## Crystals that contain chlorine: Debye temperature, density and mean nearest-neighbour distance

We report Debye temperature, density and mean nearest-neighbour distance of 14 crystals that contain chlorine, all computed with PET-MAD-S 1.6 using UPET 0.3.1.

| crystal | structure | elastic Debye temperature (K) | density (g/cm³) | mean nearest-neighbour distance (Å) |
|---|---|---|---|---|
| Na3ClF2 | C2/c | 313 | 2.5 | 2.3234 |
| Li6CdCl8 | Fm-3m | 337 | 2.6 | 2.5917 |
| SrLi4Se2Cl2 | P4/mmm | 229 | 2.6 | 2.5872 |
| CsRbSCl6 | P4/nmm | 186 | 3.0 | 2.5979 |
| Na2LiBr2Cl | P3m1 | 238 | 3.0 | 2.8028 |
| CsRbSr2Cl6 | Amm2 | 176 | 3.0 | 2.9866 |
| CsSrCl3 | Cmcm | 170 | 3.2 | 3.0115 |
| BaSrCl4 | Pmmn | 214 | 3.3 | 3.0463 |
| Na3LiAgBr2Cl3 | Imm2 | 246 | 3.3 | 2.7712 |
| Cs2YAgCl6 | P4/mmm | 189 | 3.5 | 2.8048 |
| Cs3RbCl4 | Im-3m | 184 | 3.8 | 3.5514 |
| Cs2SnBr3Cl3 | R3m | 117 | 3.9 | 2.8077 |
| Cs2CdHgCl6 | Fm-3m | 177 | 4.4 | 2.8478 |
| TlCl | Cmcm | 111 | 6.5 | 2.9928 |

Crystals with a higher density mostly have a lower Debye temperature. Compared with CsRbSr2Cl6, Cs2YAgCl6 has a higher density, 3.5 g/cm³ against 3.0 g/cm³, but a higher Debye temperature, 189 K against 176 K. The Debye temperature ranges from 111 K for TlCl to 337 K for Li6CdCl8.